For 19 crystals that contain nickel, the elastic constant C12, shear modulus, maximum zone-centre phonon frequency without LO shift and elastic constant C44 were calculated with PET-OMat-S using UPET 0.3.1. The results are tabulated below.

```
crystal             C12 (GPa)  shear modulus (GPa)  max. phonon at Γ, no LO shift (cm⁻¹)  C44 (GPa)
NiAu3 (Cu3Au type)     137.96                 25.1                                   160      37.51
Hf3Ni4 (R-3)           134.82                 42.6                                   207      40.02
NiCuSnBi (P3m1)         65.46                 35.1                                   222      42.58
MnFe4Ni2 (R-3m)        113.14                 48.2                                   257      43.63
NiCu6Pt (Fm-3m)        137.17                 57.6                                   259      89.14
FeCo4Ni3 (P-4m2)       135.59                 92.5                                   262     140.96
CoNi9Pt2 (P4/mmm)      163.89                 90.1                                   268     121.40
Zn2Fe3Ni5 (P4/mmm)      69.06                 73.6                                   279     110.25
Ni2HgSe3 (P-3m1)        34.05                 17.5                                   280      10.44
CoNi2Cu2 (R3m)         126.73                 76.6                                   282      62.34
Fe4Co3Ni (Im-3m)       163.25                 43.7                                   284     117.28
Al4Ni3Ag (P4/mmm)      113.62                 55.8                                   352      76.44
Al3NiCuPt (P4mm)       143.32                 41.8                                   355      89.22
CoNiRu2Si8 (P4mm)      123.03                 44.2                                   363      68.31
FeNiSi4 (P4/mmm)        96.02                 42.7                                   372      54.30
TiNi4Mo (F-43m)        144.81                 91.7                                   408     102.26
SmNi2Si3 (P6/mmm)      101.62                 68.2                                   421      61.78
Ni2PBr (P-4m2)          24.56                 13.6                                   460       6.07
LuFeNiO4 (R3m)         138.39                 54.0                                   645      67.21
```

- At the top of the range for maximum zone-centre phonon frequency without LO shift stood LuFeNiO4 with 645 cm⁻¹, and at the bottom stood NiAu3 with 160 cm⁻¹.
- No clear relation between the maximum zone-centre phonon frequency without LO shift and the elastic constant C44 was seen in this table.
- Zn2Fe3Ni5 and Ni2HgSe3 had nearly the same maximum zone-centre phonon frequency without LO shift (279 cm⁻¹ and 280 cm⁻¹) but clearly different values of elastic constant C44 (110.25 GPa and 10.44 GPa).

Some of these crystals exist only on paper. Calculations of this kind gave no indication whether all of them can be made.